The following table holds calculated volume per atom and density for 16 crystals with the bcc structure. The calculations used PBE and were run in the unnamed code.

| crystal | volume per atom (Å³) | density (g/cm³) |
|---|---|---|
| N | 7.2 | 3.2 |
| Be | 7.8 | 1.9 |
| Cr | 11.6 | 7.5 |
| Pd | 15.4 | 11.4 |
| S | 15.8 | 3.4 |
| Ge | 19.2 | 6.3 |
| Se | 20.3 | 6.4 |
| Zr | 23.0 | 6.6 |
| Te | 28.6 | 7.4 |
| Hg | 29.1 | 11.4 |
| Y | 33.0 | 4.5 |
| I | 35.9 | 5.9 |
| Na | 37.0 | 1.0 |
| La | 37.8 | 6.1 |
| Eu | 42.3 | 6.0 |
| Sr | 53.9 | 2.7 |

The largest volume per atom in the table belongs to Sr, the smallest volume per atom to N. The density does not follow the volume per atom in any recognisable way within this table. The density of a crystal follows from two quantities, the mean atomic mass and the volume per atom, as their quotient. Expressed in u and Å³, this quotient is multiplied by 1.6605 to obtain g/cm³. The volumes obtained with PBE are typically a little larger than measured values, and the densities are correspondingly a little too low.